The table below gives the change in volume per atom and distance to the site's neighbours of 9 point defects in crystals that contain selenium. I calculated all values with optPBE-vdW in VASP 6.6.1.

<table>
<tr><th>crystal</th><th>crystal structure</th><th>defect</th><th>change in volume (%)</th><th>mean distance to neighbours (Å)</th></tr>
<tr><td>Mo4Se7S</td><td>R3m</td><td>I-doped, cell of 24 atoms</td><td>2.3</td><td>2.847</td></tr>
<tr><td>SnSe2</td><td>CdI2 type</td><td>Si-doped, cell of 27 atoms</td><td>-2.0</td><td>2.558</td></tr>
<tr><td>WMo2Te4Se2</td><td>P-6m2</td><td>V-doped, cell of 36 atoms</td><td>-0.4</td><td>2.559</td></tr>
<tr><td>ZnSe</td><td>wurtzite</td><td>Sn-doped, cell of 36 atoms</td><td>1.7</td><td>2.651</td></tr>
<tr><td>PtSe2</td><td>CdI2 type</td><td>Ru-doped, cell of 27 atoms</td><td>-3.6</td><td>2.516</td></tr>
<tr><td>Ga4CdSb4Se</td><td>R3m</td><td>As-doped, cell of 40 atoms</td><td>-0.2</td><td>2.575</td></tr>
<tr><td>ZrSe2</td><td>CdI2 type</td><td>Mg-doped, cell of 27 atoms</td><td>-1.6</td><td>2.746</td></tr>
<tr><td>Cu2ZnSnSe4</td><td>I-42m</td><td>Sb-doped, cell of 32 atoms</td><td>0.6</td><td>2.731</td></tr>
<tr><td>SnSb4Se7</td><td>P-3m1</td><td>Br-doped, cell of 48 atoms</td><td>1.3</td><td>3.165</td></tr>
</table>

The distance to the site's neighbours is largest for Br-doped SnSb4Se7 and smallest for Ru-doped PtSe2, with values of 3.165 Å and 2.516 Å. The table shows a general trend of larger changes in volume per atom in crystals with larger distances to the site's neighbours. The tendency does not hold for Mg-doped ZrSe2 and Sn-doped ZnSe. The distance to the site's neighbours is 2.746 Å for Mg-doped ZrSe2 and 2.651 Å for Sn-doped ZnSe, so it is larger for Mg-doped ZrSe2, whereas the change in volume per atom of Mg-doped ZrSe2 (-1.6 %) is smaller than that of Sn-doped ZnSe (1.7 %).